Calculated gap between filled and empty levels and maximum atomic spin moment in vanadium-doped crystals

This table covers 10 vanadium-doped crystals. For each crystal it gives gap between filled and empty levels and maximum atomic spin moment, as calculated with PBE in VASP.

| crystal | crystal structure | defect | gap between filled and empty levels (eV) | max. spin moment of an atom (μB) |
|---|---|---|---|---|
| Zr4HfO10 | I4/m | V-doped, cell of 60 atoms | 0.09 | 1.03 |
| SrHfO3 | I4/mcm | V-doped, cell of 40 atoms | 0.00 | 0.94 |
| SrMoO4 | I4_1/a | V-doped, cell of 24 atoms | 0.00 | 0.19 |
| Li2HfMoO6 | R3 | V-doped, cell of 40 atoms | 0.00 | 0.18 |
| Sr2TiSnO6 | I4/m | V-doped, cell of 40 atoms | 0.31 | 0.93 |
| GaF3 | R-3c | V-doped, cell of 32 atoms | 0.44 | 1.84 |
| ZrTiO4 | P2_1 | V-doped, cell of 24 atoms | 0.29 | 0.95 |
| ZrO2 | P4_2/nmc | V-doped, cell of 24 atoms | 0.04 | 0.94 |
| HfSnO4 | P-4m2 | V-doped, cell of 24 atoms | 0.00 | 0.85 |
| ZrHfTi2O8 | Pmm2 | V-doped, cell of 24 atoms | 0.06 | 0.93 |

In most pairs of crystals, the one with the larger gap between filled and empty levels also has the larger maximum atomic spin moment. One exception is V-doped Sr2TiSnO6. Its gap between filled and empty levels of 0.31 eV exceeds the 0.09 eV of V-doped Zr4HfO10. Its maximum atomic spin moment, 0.93 μB, is nevertheless smaller than the 1.03 μB of V-doped Zr4HfO10. The maximum atomic spin moment is largest for V-doped GaF3 (1.84 μB). It is smallest for V-doped Li2HfMoO6 (0.18 μB).